The band gaps given here for 12 crystals that contain chlorine come from optB88-vdW calculations in VASP 6.6.1. The structures used here are those relaxed with PBE+D3(BJ). Mean atomic masses follow from the formulas, not from the calculations.

| crystal | structure | band gap (eV) | mean atomic mass (u) |
|---|---|---|---|
| YCuCl4 | P2/m | 1.26 | 49 |
| ZrCl4 | P2/c | 3.54 | 47 |
| ZrHfCl8 | P2 | 3.56 | 55 |
| LiGaCl4 | C2/m | 3.04 | 36 |
| YTaBr7Cl | P1 | 1.41 | 86 |
| As2SeSBrCl | Pm | 1.24 | 63 |
| AgBiCl4 | C2/m | 1.63 | 76 |
| CdGeCl2O2 | Pmm2 | 0.75 | 48 |
| InCuCl4 | P2/m | 0.47 | 53 |
| Li2TaNbN2Cl2 | P-6m2 | 0.00 | 48 |
| Bi4AsTe4Cl | C2/m | 0.00 | 146 |
| GaCuCl4 | P2/m | 0.65 | 46 |

The band gap shows no clear dependence on the mean atomic mass in these data.